**Crystals of space group Pmmn: band gaps**

We look at 6 crystals of space group Pmmn. Their band gaps were calculated with WC. The code was FLEUR. The atomic positions and cells were first relaxed with r2SCAN. Mean atomic mass comes from the formula alone. No calculation is needed.

```
crystal	band gap (eV)	mean atomic mass (u)
PtRu5	0.000	116.74
NbNi3	0.000	67.25
ScGaN2	1.395	35.67
TiTaC2	0.000	63.21
ScInN2	1.694	46.95
ScAlN2	0.802	24.99
```

- There is a tendency here. A larger band gap mostly means a lower mean atomic mass.
- Compare ScInN2 with ScAlN2. ScInN2 has the larger band gap: 1.694 eV against 0.802 eV. Its mean atomic mass is higher, though: 46.95 u against 24.99 u.
- Consider ScAlN2 0.802 eV, ScGaN2 1.395 eV, ScInN2 1.694 eV. Here the band gap increases with each step down the group.
- For the 3 crystals that contain scandium, the mean band gap comes to 1.297 eV. For all other crystals, it comes to 0.000 eV.